# Computed density, lattice parameter a and band gap for crystals of space group R-3 that contain carbon

Calculations with r2SCAN, run in the unnamed code, provide the density, lattice parameter a and band gap of the 6 crystals of space group R-3 that contain carbon below. Calculations of this kind do not show whether all of these crystals can be made. Some of them exist only on paper.

| crystal | density (g/cm³) | a (Å) | band gap (eV) |
|---|---|---|---|
| CaZnC2O6 | 3.50 | 4.81 | 4.796 |
| Na2MgC2O6 | 2.77 | 4.93 | 5.281 |
| Zr3CN | 6.65 | 5.70 | 0.000 |
| InCuC2O6 | 4.75 | 4.79 | 0.656 |
| AlCuC2O6 | 3.85 | 4.58 | 1.807 |
| C | 3.55 | 6.35 | 3.729 |

C shows the largest lattice parameter a in the table, at 6.35 Å, while AlCuC2O6 shows the smallest lattice parameter a, at 4.58 Å. The table reveals no clear link between the lattice parameter a and the band gap. A similar lattice parameter a does not mean a similar band gap: CaZnC2O6 has 4.81 Å and 4.796 eV, InCuC2O6 has 4.79 Å and 0.656 eV.